Results for films that contain aluminium: surface energy and work function

The table lists the surface energy and work function of 7 films that contain aluminium, calculated with PBE in GPAW 26.7.0.

| crystal | crystal structure | film | surface energy (J/m²) | work function (eV) |
|---|---|---|---|---|
| AlN(110) | rock salt | 4.3 Å | 3.40 | 4.392 |
| Al3Ni2(10-10) | P-3m1 | 7.0 Å | 2.14 | 4.535 |
| Al2CuAg2(001) | Immm | 6.8 Å | 1.19 | 4.320 |
| LiAl3(100) | I4/mmm | 6.1 Å | 0.90 | 4.089 |
| KLaAl8(010) | C2/m | 4.4 Å | 0.83 | 3.649 |
| Al3Ga2(010) | C2/m | 7.4 Å | 0.72 | 3.994 |
| AlGa(100) | Aem2 | 13.7 Å | 0.66 | 4.144 |

For most crystals in the table, a larger work function is accompanied by a higher surface energy. Against this tendency, the surface energy of AlGa(100) (0.66 J/m²) is lower than that of KLaAl8(010) (0.83 J/m²), even though the work function of AlGa(100) (4.144 eV) is larger than that of KLaAl8(010) (3.649 eV). The highest surface energy in the table is found for AlN(110) (3.40 J/m²), the lowest for AlGa(100) (0.66 J/m²).